Calculations with LAK in VASP were carried out for 6 crystals that contain germanium, and the resulting reflectance at 589 nm, extinction coefficient at 589 nm, mean nearest-neighbour distance and density are tabulated below.

| crystal | structure | reflectance at 589 nm (%) | extinction coefficient at 589 nm | mean nearest-neighbour distance (Å) | density (g/cm³) |
|---|---|---|---|---|---|
| NiGe | Pnma | 54.9 | 3.3 | 2.3579 | 7.831 |
| NiIrGe2 | Pmc2_1 | 48.2 | 2.6 | 2.4280 | 10.947 |
| IrGe | Pnma | 42.3 | 2.0 | 2.4862 | 13.627 |
| CdGeP2 | I-42d | 34.0 | 0.2 | 2.4274 | 4.356 |
| MgGeP2 | I-42d | 27.0 | 0.0 | 2.4044 | 2.932 |
| ZnGeO3 | R3c | 11.6 | 0.0 | 1.9064 | 6.363 |

A tendency can be seen in the table: where the reflectance at 589 nm is higher, the extinction coefficient at 589 nm is usually higher too.